### Calculated values of lattice parameter a, density of states near the Fermi level, density and Fermi velocity across crystals with the half-Heusler structure

We compute the lattice parameter a, density of states near the Fermi level, density and Fermi velocity of 8 crystals with the half-Heusler structure with r2SCAN, using GPAW, and collect the results in the table below.

```
crystal  a (Å)  DOS within 0.2 eV of the Fermi level (states/eV per atom)  density (g/cm³)  mean Fermi velocity (×10⁵ m/s)
ScInGe   6.634                                                       0.88            5.287                             4.6
InIrBi   6.514                                                       0.46           12.399                             7.0
ScHgGe   6.474                                                       0.69            7.789                             4.5
LiMgCd   6.456                                                       0.48            3.547                             9.7
InAuGe   6.433                                                       0.32            9.590                             9.7
ZnAuAs   6.163                                                       0.22            9.571                             7.9
TiAlMo   6.091                                                       1.44            5.020                             2.2
AlCuPt   5.825                                                       0.35            9.598                             8.9
```

The Fermi velocity and the density of states near the Fermi level run in opposite directions: where the Fermi velocity is higher, the density of states near the Fermi level is usually lower. Compared with ZnAuAs, LiMgCd has a higher Fermi velocity (9.7 ×10⁵ m/s against 7.9 ×10⁵ m/s), yet a higher density of states near the Fermi level (0.48 states/eV per atom against 0.22 states/eV per atom), contrary to the trend.